## Extinction coefficient at 193 nm, minimum optical phonon frequency and maximum zone-centre phonon frequency without LO shift: results for crystals that contain selenium

We ran r2SCAN calculations in VASP for 7 crystals that contain selenium. The table shows the resulting extinction coefficient at 193 nm, minimum optical phonon frequency and maximum zone-centre phonon frequency without LO shift.

<table>
<tr><th>crystal</th><th>structure</th><th>extinction coefficient at 193 nm</th><th>min. optical phonon at Γ (cm⁻¹)</th><th>max. phonon at Γ, no LO shift (cm⁻¹)</th></tr>
<tr><td>InAgSe2</td><td>I-42d</td><td>2.012</td><td>24.0</td><td>206.6</td></tr>
<tr><td>Ga2TeSeS</td><td>Cc</td><td>1.982</td><td>49.6</td><td>355.4</td></tr>
<tr><td>InCuSe2</td><td>P-4m2</td><td>1.674</td><td>39.4</td><td>207.8</td></tr>
<tr><td>AlAgSe2</td><td>I-42d</td><td>1.620</td><td>27.8</td><td>361.4</td></tr>
<tr><td>Sn3Te2Se</td><td>I4/mmm</td><td>1.543</td><td>−75.7</td><td>102.1</td></tr>
<tr><td>Sn2TeSe</td><td>P4/mmm</td><td>1.515</td><td>−78.1</td><td>71.3</td></tr>
<tr><td>Pb3Te2Se</td><td>I4/mmm</td><td>1.210</td><td>−48.8</td><td>109.7</td></tr>
</table>

The minimum optical phonon frequency and the extinction coefficient at 193 nm mostly go together: a higher minimum optical phonon frequency usually means a higher extinction coefficient at 193 nm. The trend fails for InCuSe2 and InAgSe2. InCuSe2 has the higher minimum optical phonon frequency of the two, 39.4 cm⁻¹ against 24.0 cm⁻¹. Still, its extinction coefficient at 193 nm is lower, at 1.674 against 2.012. Of all crystals here, InAgSe2 has the highest extinction coefficient at 193 nm (2.012) and Pb3Te2Se the lowest extinction coefficient at 193 nm (1.210). Imaginary phonon frequencies appear in the table as negative numbers. Any one of them shows that the structure is not stable as it is.